Density of states near the Fermi level and work function of films with (110) faces

The table lists the density of states near the Fermi level and work function of 9 films with (110) faces, as calculated with r2SCAN in GPAW 26.7.0. Relaxation of the crystal structures had been carried out with PBEsol in advance.

```
crystal         crystal structure                     film  DOS within 0.2 eV of the Fermi level (states/eV per atom)  work function (eV)
HfTiCN(110)                P4/mmm                    6.7 Å                                                       0.25                2.98
ZrTaSi4(110)                    –   7 Å, Ta at the surface                                                       0.52                3.85
Zr5Pt2Ru3(110)                  –  11 Å, Pt at the surface                                                       0.38                3.90
LiPd(110)               CsCl type                   10.4 Å                                                       0.31                3.91
MoSiGe(110)                  I4mm                   11.5 Å                                                       0.45                4.15
Rh(110)                       fcc                    8.0 Å                                                       1.48                4.40
HfW(110)                CsCl type                   11.6 Å                                                       1.32                4.41
HfOs(110)               CsCl type                   11.4 Å                                                       0.55                4.61
AlCo(110)                       –   8 Å, Al at the surface                                                       0.59                4.92
```

The density of states near the Fermi level mostly increases along with the work function. This does not hold for LiPd(110) and ZrTaSi4(110). The work function of LiPd(110) is larger, 3.91 eV against 3.85 eV, while its density of states near the Fermi level is lower, 0.31 states/eV per atom against 0.52 states/eV per atom. A further exception is found for HfOs(110) and Rh(110): the work function of HfOs(110) is larger (4.61 eV against 4.40 eV), yet its density of states near the Fermi level is lower than that of Rh(110) (0.55 states/eV per atom against 1.48 states/eV per atom). Among the crystals listed, the density of states near the Fermi level is highest for Rh(110) at 1.48 states/eV per atom and lowest for HfTiCN(110) at 0.25 states/eV per atom.